Elastic constant C12, transverse speed of sound and elastic constant C11 of crystals that contain ruthenium

This table lists the elastic constant C12, transverse speed of sound and elastic constant C11 of 12 crystals that contain ruthenium. The values were calculated with PET-OMAD-S in UPET.

\begin{tabular}{lrrrr}
\hline
crystal & structure & C12 (GPa) & transverse speed of sound (km/s) & C11 (GPa) \\
\hline
TaRu3 & Cu3Au type & 236 & 2.969 & 399 \\
IrRu & WC type & 187 & 3.304 & 639 \\
Zr2RuN3 & P-3m1 & 140 & 4.280 & 481 \\
NiPtRu2 & P-6m2 & 230 & 2.752 & 449 \\
CaRu2P2 & I4/mmm & 101 & 3.531 & 285 \\
Ru4Si3C & R3 & 161 & 3.272 & 356 \\
LaRu2Si2 & I4/mmm & 126 & 2.922 & 225 \\
Co2RuSi3 & P4/mmm & 211 & 3.430 & 326 \\
YRu2P2 & I4/mmm & 132 & 3.644 & 301 \\
LiIn2Ru & Heusler & 91 & 2.260 & 130 \\
Ru3Si2 & P-3m1 & 186 & 2.800 & 337 \\
Al3NiIrRu & P4mm & 147 & 3.377 & 305 \\
\hline
\end{tabular}

In this table, the transverse speed of sound and the elastic constant C12 are not clearly related.